What follows is a table of 11 cadmium-doped crystals that contain oxygen together with their distance to the site's neighbours and change in volume per atom. The values are not measured but calculated, using MACE-MPA-0+D3(BJ) as implemented in MACE.

| crystal | crystal structure | defect | mean distance to neighbours (Å) | change in volume (%) |
|---|---|---|---|---|
| ZnAlInO4 | Imma | Cd-doped, cell of 28 atoms | 2.2264 | 0.90 |
| In2O3 | R-3c | Cd-doped, cell of 30 atoms | 2.3221 | 1.16 |
| SrAl4O7 | C2/c | Cd-doped, cell of 48 atoms | 2.1581 | 1.98 |
| GaIn3O6 | R3 | Cd-doped, cell of 40 atoms | 2.2768 | 2.62 |
| AlAgO2 | Pna2_1 | Cd-doped, cell of 32 atoms | 2.1566 | 2.73 |
| ScGaIn2O6 | R3 | Cd-doped, cell of 40 atoms | 2.2645 | 2.79 |
| Sc2GaInO6 | R3 | Cd-doped, cell of 40 atoms | 2.2728 | 2.87 |
| Al2O3 | C2/m | Cd-doped, cell of 40 atoms | 2.0703 | 3.02 |
| AlGaIn2O6 | P-6m2 | Cd-doped, cell of 40 atoms | 2.1567 | 3.03 |
| ScGaO3 | R3c | Cd-doped, cell of 40 atoms | 2.2867 | 3.40 |
| AlGaO3 | C2/m | Cd-doped, cell of 30 atoms | 2.2417 | 5.16 |

The largest change in volume per atom in the table belongs to Cd-doped AlGaO3 and the smallest to Cd-doped ZnAlInO4, the two values being 5.16 % and 0.90 %. If one sets the change in volume per atom against the distance to the site's neighbours, no consistent pattern emerges for these crystals. Averaged over the 6 crystals that contain gallium, the change in volume per atom comes to 3.31 %, compared with 1.96 % for the remainder.